Band gap and ionisation energy for a set of films that contain scandium

The table below gives the band gap and ionisation energy of 7 films that contain scandium. All values were calculated with r2SCAN in the unnamed plane-wave code. All structures come from a preceding relaxation carried out with PBE.

| crystal | crystal structure | film | band gap (eV) | ionisation energy (eV) |
|---|---|---|---|---|
| Na3ScCl6(010) | P2_1/c | 14.4 Å | 3.79 | 7.4 |
| RbScO2(11-20) | P6_3/mmc | 8.2 Å | 2.39 | 3.0 |
| ScAlGaN3(010) | C2/c | 9.3 Å | 1.76 | 4.3 |
| Sc3Al2N5(010) | Immm | 8.9 Å | 1.25 | 4.0 |
| ScAlIn2N4(010) | Cm | 5.2 Å | 1.02 | 4.8 |
| Sc2GeTe3Se(100) | Imm2 | 8.7 Å | 0.65 | 4.8 |
| ScInN2(11-20) | R-3m | 6.5 Å | 0.25 | 4.4 |

The largest band gap in the table belongs to Na3ScCl6(010), at 3.79 eV. The smallest belongs to ScInN2(11-20), at 0.25 eV. In this table, the ionisation energy and the band gap show no clear relation. The mean band gap is 1.07 eV for the 4 crystals that contain nitrogen and 2.28 eV for all others.